Calculated Poisson's ratio, formation energy and Debye temperature of crystals that contain cobalt

The following table gives calculated values of Poisson's ratio, formation energy and Debye temperature for 10 crystals that contain cobalt. The calculations were carried out in MACE at the MACE-MPA-0 level.

| crystal | structure | Poisson's ratio | formation energy (eV/atom) | elastic Debye temperature (K) |
|---|---|---|---|---|
| Co3Pd | Cmmm | 0.2683 | 0.096 | 466 |
| CoIrRu2 | P-6m2 | 0.2697 | 0.070 | 491 |
| Co3Ni3CuPt | P-4m2 | 0.2822 | 0.005 | 451 |
| FeCo3Ni3Pd | P4mm | 0.2917 | 0.018 | 462 |
| Fe2CoNi4Pt | Pmm2 | 0.2937 | -0.108 | 448 |
| CoNi3Pd2 | Amm2 | 0.3061 | 0.031 | 418 |
| CoRh | Amm2 | 0.3072 | 0.061 | 430 |
| ZrHfCo4SiGe3 | Amm2 | 0.3111 | -0.535 | 399 |
| CoPt2Rh | C2/m | 0.3166 | -0.007 | 348 |
| Co4W4B2AsP | Pm | 0.3277 | -0.334 | 451 |

Within the table, Co3Pd has the highest formation energy, at 0.096 eV/atom, while ZrHfCo4SiGe3 has the lowest, at -0.535 eV/atom. Crystals with a higher formation energy tend to have a lower Poisson's ratio, although the trend is not strict. Not all crystals follow the trend, as CoRh and Co3Ni3CuPt show. The formation energy is higher for CoRh (0.061 eV/atom versus 0.005 eV/atom), but the Poisson's ratio of CoRh, 0.3072, is higher than that of Co3Ni3CuPt, 0.2822.